**Computed density of states near the Fermi level, density, Fermi velocity and volume per atom for crystals of two elements**

Let me start with what is in the table: 11 crystals of two elements and their density of states near the Fermi level, density, Fermi velocity and volume per atom, each value from a Quantum ESPRESSO 7.5 calculation with revPBE.

\begin{tabular}{lrrrr}
\hline
crystal & DOS within 0.2 eV of the Fermi level (states/eV per atom) & density (g/cm³) & mean Fermi velocity (×10⁵ m/s) & volume per atom (Å³) \\
\hline
TiAl (R-3m) & 1.1 & 3.638 & 2.80 & 17.08 \\
Nb2C (CdI2 type) & 0.4 & 7.670 & 2.98 & 14.28 \\
MoAs (I4\_1md) & 0.8 & 8.537 & 3.21 & 16.62 \\
VN (rock salt) & 0.9 & 6.115 & 4.21 & 8.82 \\
NbGa2 (P6/mmm) & 0.5 & 7.695 & 4.23 & 16.71 \\
CoSi (rock salt) & 0.8 & 5.644 & 4.24 & 12.80 \\
Ta2C (CdI2 type) & 0.2 & 14.707 & 4.53 & 14.07 \\
VC (rock salt) & 0.6 & 5.771 & 4.61 & 9.06 \\
NbC2 (P6/mmm) & 0.5 & 7.059 & 7.80 & 9.17 \\
NbC (rock salt) & 0.4 & 7.665 & 7.96 & 11.36 \\
TaC (rock salt) & 0.3 & 14.198 & 9.45 & 11.28 \\
\hline
\end{tabular}

Most of the time, the crystal with the higher density of states near the Fermi level is the one with the lower density. One exception is MoAs against NbC2: MoAs has the higher density of states near the Fermi level (0.8 states/eV per atom against 0.5 states/eV per atom), yet its density is higher, 8.537 g/cm³ against 7.059 g/cm³. A further pair goes against the trend. Comparing NbGa2 with NbC, the density of states near the Fermi level is 0.5 states/eV per atom against 0.4 states/eV per atom, so NbGa2 has the higher density of states near the Fermi level, while its density comes out higher: 7.695 g/cm³ against 7.665 g/cm³. Look at this series, where one element moves down its group and nothing else changes: VC 0.6 states/eV per atom, NbC 0.4 states/eV per atom, TaC 0.3 states/eV per atom. The density of states near the Fermi level goes down every time. Here's one grouping: 6 crystals that contain carbon, with a mean density of states near the Fermi level of 0.4 states/eV per atom, and the others, with a mean of 0.8 states/eV per atom.